## How films that contain arsenic differ in ionisation energy, minimum direct gap and electron affinity

Here are 7 films that contain arsenic, with their ionisation energy, minimum direct gap and electron affinity as calculated with HSE06@PBE using GPAW. Structural relaxation was done beforehand, with PBEsol.

| crystal | crystal structure | film | ionisation energy (eV) | minimum direct gap (eV) | electron affinity (eV) |
|---|---|---|---|---|---|
| Ga3SbAs2(010) | Cc | 7.1 Å | 5.1 | 1.546 | 3.6 |
| In5As2P3(110) | – | 10 Å, As at the surface | 5.3 | 1.638 | 3.8 |
| AlGaAg2As2I2(100) | C2 | 12.3 Å | 5.4 | 1.653 | 3.8 |
| Al3In3SbAs3P2(10-10) | P31m | 6.2 Å | 5.7 | 1.840 | 4.2 |
| GaAlAs2(11-20) | P3m1 | 6.0 Å | 5.8 | 1.967 | 4.3 |
| Ga3AsP2(11-20) | P3m1 | 7.8 Å | 5.6 | 2.230 | 3.9 |
| AlAs(11-20) | wurtzite | 8.0 Å | 5.9 | 2.349 | 3.6 |

Looking at minimum direct gap alone, AlAs(11-20) leads with 2.349 eV, and Ga3SbAs2(010) trails with 1.546 eV. As a rule, minimum direct gap and ionisation energy rise together in this table. Not every pair fits. With a minimum direct gap of 2.230 eV, Ga3AsP2(11-20) is ahead of Al3In3SbAs3P2(10-10) at 1.840 eV, but its ionisation energy of 5.6 eV is lower than the 5.7 eV of Al3In3SbAs3P2(10-10).